**Density, density of states near the Fermi level, Fermi velocity and mean nearest-neighbour distance of crystals of space group P-6m2**

Density, density of states near the Fermi level, Fermi velocity and mean nearest-neighbour distance, calculated with r2SCAN in VASP 6.6.1, for 14 crystals of space group P-6m2. Values are below.

| crystal | density (g/cm³) | DOS within 0.2 eV of the Fermi level (states/eV per atom) | mean Fermi velocity (×10⁵ m/s) | mean nearest-neighbour distance (Å) |
|---|---|---|---|---|
| CuAu2Sn | 12.05 | 0.330 | 9.82 | 2.6630 |
| Cu2AuSn | 10.44 | 0.408 | 10.04 | 2.5378 |
| InAg3 | 9.66 | 0.240 | 11.89 | 2.9003 |
| TaVCN | 9.23 | 0.521 | 4.62 | 2.0444 |
| CuPd2Sn | 9.11 | 0.382 | 6.67 | 2.6182 |
| ZrRuN2 | 8.26 | 0.629 | 2.88 | 2.2228 |
| ZrTaSe2 | 8.18 | 1.021 | 2.56 | 2.6205 |
| Zr3Hf | 8.10 | 0.804 | 3.53 | 3.1608 |
| Cu2TeSe | 7.39 | 0.551 | 6.42 | 2.6354 |
| SrTaSe2 | 6.67 | 0.527 | 3.59 | 2.7396 |
| Li2CdSn | 4.85 | 0.449 | 9.13 | 2.6320 |
| GaBC | 4.72 | 0.251 | 7.81 | 1.9607 |
| BaAlGa | 4.32 | 0.588 | 3.38 | 2.9396 |
| Li2CdSi | 3.52 | 0.460 | 8.08 | 2.4598 |

Trend: higher density of states near the Fermi level, lower Fermi velocity. It holds for most rows, not all. Compare Cu2AuSn and GaBC. Cu2AuSn has the higher density of states near the Fermi level, 0.408 states/eV per atom against 0.251 states/eV per atom. But its Fermi velocity is higher, 10.04 ×10⁵ m/s against 7.81 ×10⁵ m/s. Li2CdSn also goes against the trend when compared with CuPd2Sn. Its density of states near the Fermi level is higher (0.449 states/eV per atom vs. 0.382 states/eV per atom). Yet its Fermi velocity is higher (9.13 ×10⁵ m/s vs. 6.67 ×10⁵ m/s). Fermi velocity runs from 2.56 ×10⁵ m/s for ZrTaSe2 up to 11.89 ×10⁵ m/s for InAg3. 3 crystals contain zirconium. Their mean Fermi velocity is 2.99 ×10⁵ m/s. The others average 7.40 ×10⁵ m/s.